Crystals of space group P-3m1 that contain aluminium, volume per atom and bulk modulus

The table gives volume per atom and bulk modulus for 11 crystals of space group P-3m1 that contain aluminium, calculated with PBEsol in the unnamed code. The mean atomic mass is not a calculated result but follows from the formula.

\begin{tabular}{lrrr}
\hline
crystal & mean atomic mass (u) & volume per atom (Å³) & bulk modulus (GPa) \\
\hline
Al2W4CN & 101.9 & 12.8 & 258.97 \\
TiAl2W3C2 & 84.7 & 13.1 & 207.36 \\
Al2CuRu3 & 70.1 & 12.9 & 227.17 \\
AlFe2Sn & 64.3 & 13.1 & 178.09 \\
AlWN2 & 59.7 & 9.2 & 327.88 \\
LaAl2BiO6 & 49.8 & 13.1 & 159.28 \\
TiAlMoC & 45.7 & 13.3 & 173.26 \\
Al3Co2 & 39.8 & 13.3 & 150.02 \\
NbAl5 & 38.0 & 16.6 & 96.44 \\
Al2InN3 & 35.1 & 9.7 & 228.70 \\
TiAl5 & 30.5 & 16.2 & 89.88 \\
\hline
\end{tabular}

At the ends of the volume per atom range stand AlWN2, with 9.2 Å³, and NbAl5, with 16.6 Å³. Volume per atom and bulk modulus tend to move in opposite directions in this table.

The tendency fails for Al2W4CN and Al2InN3: volume per atom 12.8 Å³ against 9.7 Å³, bulk modulus 258.97 GPa against 228.70 GPa. The crystal with the larger volume per atom, Al2W4CN, has the higher bulk modulus. The volume per atom averages 10.6 Å³ among the 3 crystals that contain nitrogen and 13.9 Å³ among the rest.